## Calculated maximum shift of a host atom, outward shift of the neighbours and defect formation energy of point defects in crystals that contain tellurium

This table summarizes calculated values of maximum shift of a host atom, outward shift of the neighbours and defect formation energy for 15 point defects in crystals that contain tellurium. Each value comes from SevenNet-0+D3(BJ), as implemented in SevenNet.

| crystal | crystal structure | defect | max. shift of a host atom (Å) | mean outward shift of neighbours (Å) | defect formation energy (eV) |
|---|---|---|---|---|---|
| MgCd4Te2Se3 | Cm | Se vacancy (next to 4 Cd), cell of 29 atoms | 1.211 | -0.503 | 2.53 |
| Ga8TeSe7 | P3m1 | Ga vacancy (site 7 of 8), cell of 47 atoms | 1.193 | -0.611 | 1.90 |
| CdHgTeS | R3m | Hg vacancy, cell of 27 atoms | 0.699 | -0.135 | 1.00 |
| Al2Te3 | R3 | Te vacancy (site 1 of 4), cell of 29 atoms | 0.584 | -0.397 | 0.94 |
| Bi3Te2S | P-3m1 | S-on-Bi antisite (next to 3 S), cell of 36 atoms | 0.423 | -0.226 | 1.24 |
| Bi3SbTe4Se2 | – | Te-on-Bi antisite (site 2 of 3), sheet, cell of 20 atoms | 0.334 | -0.072 | 1.04 |
| Sb2Te3 | R-3m | Sb vacancy, cell of 34 atoms | 0.155 | -0.043 | 0.69 |
| Bi2Te3 | R-3m | Bi vacancy, +1% biaxial strain in the (0001) plane, cell of 34 atoms | 0.153 | 0.004 | 1.41 |
| BiSb3Te6 | R3m | Te vacancy (site 6 of 6), cell of 29 atoms | 0.143 | -0.102 | 1.24 |
| ReTeS | F-43m | S vacancy, cell of 23 atoms | 0.123 | -0.035 | 2.35 |
| BiSb3Te4Se2 | R3m | Bi-on-Se antisite (6-fold site), cell of 30 atoms | 0.099 | 0.096 | 0.94 |
| BiSb3Te5Se | R3m | Bi-on-Sb antisite (site 3 of 3), cell of 30 atoms | 0.061 | 0.042 | -0.30 |
| Bi2SbTe3 | P3m1 | Sb-on-Bi antisite (site 2 of 4), cell of 36 atoms | 0.060 | -0.040 | 0.24 |
| Mo2TeSe3 | P3m1 | Se-on-Te antisite, −1.5% biaxial strain in the (0001) plane, cell of 24 atoms | 0.040 | -0.024 | -0.95 |
| Mo2TeSeS2 | P3m1 | S-on-Se antisite, −3% biaxial strain in the (0001) plane, cell of 24 atoms | 0.023 | -0.023 | -0.55 |

A larger maximum shift of a host atom generally goes along with a higher defect formation energy in this set. An example of an exception is provided by the Hg vacancy in CdHgTeS and the S vacancy in ReTeS. The maximum shift of a host atom is larger for the Hg vacancy in CdHgTeS (0.699 Å) than for the S vacancy in ReTeS (0.123 Å), but the defect formation energy is lower for the Hg vacancy in CdHgTeS, at 1.00 eV against 2.35 eV. The defect formation energy ranges from -0.95 eV for the Se-on-Te antisite in Mo2TeSe3 to 2.53 eV for the Se vacancy in MgCd4Te2Se3.